**Crystals of three elements with their computed formation energy, mean nearest-neighbour distance and density**

We calculated the formation energy, mean nearest-neighbour distance and density for 11 crystals of three elements using r2SCAN in the unnamed code, and the results are gathered in the table. The mean atomic mass in the table is taken from the formula, not from the calculations.

| crystal | formation energy (eV/atom) | mean atomic mass (u) | mean nearest-neighbour distance (Å) | density (g/cm³) |
|---|---|---|---|---|
| Hg3SI (Pm-3m) | −0.0380 | 152.1 | 2.882 | 8.4 |
| In5Sb3As2 (Imm2) | −0.2888 | 108.9 | 2.709 | 5.6 |
| LaTaSe4 (Cmc2_1) | −1.3124 | 106.0 | 2.591 | 6.6 |
| GaAg6Sn (P-6m2) | 0.0283 | 104.5 | 2.908 | 9.7 |
| TiNb2Mo3 (P4/mmm) | −0.0891 | 86.9 | 2.766 | 8.8 |
| NiPdGe2 (Pmn2_1) | −0.2985 | 77.6 | 2.412 | 8.7 |
| ZnHgO2 (P3m1) | −0.8760 | 74.5 | 2.023 | 8.7 |
| Mg2CdSe3 (Cc) | −1.2316 | 66.3 | 2.586 | 4.1 |
| AlAgS2 (I-42d) | −0.9339 | 49.7 | 2.336 | 3.9 |
| Ti2GaP3 (P-6m2) | −0.7254 | 43.1 | 2.504 | 4.4 |
| InBO3 (R-3c) | −2.2869 | 34.7 | 1.535 | 5.5 |

Crystals with a higher mean atomic mass tend to have a larger mean nearest-neighbour distance as well, though the trend has exceptions. A case that breaks the pattern is ZnHgO2. Its mean atomic mass of 74.5 u is higher than the 43.1 u of Ti2GaP3, and yet its mean nearest-neighbour distance, at 2.023 Å, is smaller than the 2.504 Å of Ti2GaP3. There is also an exception in In5Sb3As2 relative to GaAg6Sn. Its mean atomic mass of 108.9 u is higher than the 104.5 u of GaAg6Sn, but its mean nearest-neighbour distance of 2.709 Å is smaller than GaAg6Sn's 2.908 Å. Of all entries, GaAg6Sn has the largest mean nearest-neighbour distance (2.908 Å) and InBO3 has the smallest mean nearest-neighbour distance (1.535 Å).